### Point defects in crystals that contain tantalum: maximum shift of a host atom, outward shift of the neighbours and defect formation energy from calculation

The table below lists the maximum shift of a host atom, outward shift of the neighbours and defect formation energy of 11 point defects in crystals that contain tantalum, all calculated with PBE in GPAW.

| crystal | crystal structure | defect | max. shift of a host atom (Å) | mean outward shift of neighbours (Å) | defect formation energy (eV) |
|---|---|---|---|---|---|
| YTaO4 | P2/c | Ta vacancy, cell of 23 atoms | 0.34 | 0.195 | 17.1 |
| ScTaO4 | Cmmm | Sc vacancy, cell of 23 atoms | 0.51 | 0.132 | 13.9 |
| TaNb2C3 | I4/mmm | C-on-Nb antisite, cell of 30 atoms | 0.11 | 0.003 | 7.6 |
| Ta2O5 | Pbam | O vacancy (site 2 of 3), cell of 27 atoms | 1.25 | 0.822 | 5.9 |
| TaNbP4 | Cm | Nb vacancy, cell of 35 atoms | 0.38 | −0.033 | 5.7 |
| TaGaC2 | R3m | Ga-on-Ta antisite, cell of 28 atoms | 0.07 | 0.034 | 3.3 |
| Ta2W2Si7Ge | Imm2 | Si vacancy (site 2 of 7), cell of 23 atoms | 0.11 | 0.000 | 2.9 |
| TaP2 | I4/mmm | Ta-on-P antisite, cell of 27 atoms | 0.28 | 0.021 | 2.8 |
| Ta4MnS8 | P6_3/mmc | Mn-on-Ta antisite (site 2 of 2), cell of 26 atoms | 0.11 | −0.109 | 2.0 |
| TaNbO5 | Pmm2 | Nb-on-Ta antisite, cell of 28 atoms | 0.04 | −0.004 | 0.4 |
| TaNbP2 | Imm2 | Ta-on-Nb antisite, −2% biaxial strain in the (001) plane, cell of 36 atoms | 0.00 | 0.002 | 0.2 |

- No other crystal in the table reaches the maximum shift of a host atom of the O vacancy in Ta2O5, 1.25 Å, and none falls below that of the Ta-on-Nb antisite in TaNbP2, 0.00 Å.
- Sorting the table by defect formation energy reveals a broad trend: crystals with a higher defect formation energy mostly have a larger maximum shift of a host atom too.
- The Ta vacancy in YTaO4 and the O vacancy in Ta2O5 do not fit the pattern. The defect formation energy of the Ta vacancy in YTaO4, 17.1 eV, is higher than that of the O vacancy in Ta2O5, 5.9 eV, but its maximum shift of a host atom is smaller: 0.34 Å versus 1.25 Å.

The defects are neutral, and their energies refer to atoms exchanged with the pure elements.